Computed ionisation energy and band gap of sheets that contain tin

For 18 sheets that contain tin, we calculated the ionisation energy and band gap with HSE03 in VASP, and the results are collected below. Structures were not relaxed in these runs but taken from a prior relaxation with PBEsol.

```
crystal,ionisation energy (eV),band gap (eV)
SnSb2Te4,4.9,0.68
CrSnTe3,5.0,0.71
SnBi2Te4,5.2,0.90
GeSnSb4Se8,5.3,0.58
GeSnSb4S8,5.7,0.74
NiSnBr4,6.1,1.83
Hf3SnSe7S,6.1,0.69
GeSnSe4,6.1,0.72
SnSe2,6.4,1.25
Sn3Se3S2O,6.6,1.79
PtSnS4,6.6,1.95
Sn3Se4S2,6.6,1.56
Sn3Se2S2O2,6.7,2.29
ZrPtSn2S8,6.9,1.70
GeSnS4,6.9,1.62
ZrSnS4,7.0,0.92
SnCl2,7.1,2.99
Sn3S2O4,8.2,3.78
```

The ionisation energy ranges from 4.9 eV for SnSb2Te4 up to 8.2 eV for Sn3S2O4. A larger band gap tends to go with a higher ionisation energy, although not in every case. One exception is NiSnBr4 against ZrSnS4: NiSnBr4 has the larger band gap (1.83 eV against 0.92 eV), yet its ionisation energy is lower, at 6.1 eV compared with 7.0 eV. The mean ionisation energy is 5.0 eV for the 3 crystals that contain tellurium and 6.6 eV for all the others.